This table holds calculated band gaps for 14 crystals of four elements. The method was TASK, and the program was VASP. The input structures had been relaxed with r2SCAN first. The column of mean atomic mass needs no calculation. The formula fixes it.

```
crystal       structure  mean atomic mass (u)  band gap (eV)
Ba2ZrHfO6        P4/mmm                  64.0           4.55
Ba2TaBiO6         Fm-3m                  76.1           3.65
Zn4SiSn3P8           C2                  55.8           1.79
ScInW2O8          P-3m1                  54.6           4.09
Sr2Ni2S5O          Amm2                  46.9           0.00
Ba2TaAlO6         Fm-3m                  57.9           4.70
HfNbV2N4         P4/mmm                  53.7           0.00
Sr2Au2AsP         P-6m2                 112.5           0.00
YScV2O8             I-4                  30.3           3.21
GaInBiAs           Pmm2                 117.1           0.00
Al5Ga3As4P4          Cm                  48.0           1.00
Zn3Be2SeS4        I-4m2                  42.1           4.22
Ba2HfTiO6         Fm-3m                  59.7           3.41
MgSiSbAs     I2_12_12_1                  62.3           1.65
```

ScInW2O8 and HfNbV2N4 nearly match in mean atomic mass (54.6 u, 53.7 u). In band gap they are well apart (4.09 eV, 0.00 eV). The mean atomic mass gives no useful guide to the band gap for these crystals. The 4 crystals that contain barium have a mean band gap of 4.08 eV. The rest average 1.60 eV.